## Electron affinity, ionisation energy and minimum direct gap across sheets that contain selenium

Here 6 sheets that contain selenium appear with their electron affinity, ionisation energy and minimum direct gap, each computed with HSE06 using VASP. The calculations start from structures already relaxed with r2SCAN+rVV10.

\begin{tabular}{lrrrr}
\hline
crystal & form & electron affinity (eV) & ionisation energy (eV) & minimum direct gap (eV) \\
\hline
SnSe & single layer & 3.126 & 4.7 & 1.730 \\
PtSnSe4 & 3 layers & 4.747 & 6.0 & 1.509 \\
Ge4TeSe3 & 2 layers & 3.375 & 4.9 & 1.507 \\
Sc2Ge2Se5 & single layer & 4.749 & 6.1 & 1.336 \\
Ge2TeSe & single layer & 3.205 & 4.5 & 1.266 \\
Ge2Bi2Se5 & 2 layers & 4.767 & 5.6 & 0.880 \\
\hline
\end{tabular}

Ge2Bi2Se5 has the largest electron affinity in the table, 4.767 eV, and SnSe the smallest, 3.126 eV. In most pairs of crystals, the one with the higher ionisation energy also has the larger electron affinity. SnSe breaks the pattern relative to Ge2TeSe. Its ionisation energy is higher (4.7 eV against 4.5 eV), and still its electron affinity is smaller (3.126 eV against 3.205 eV).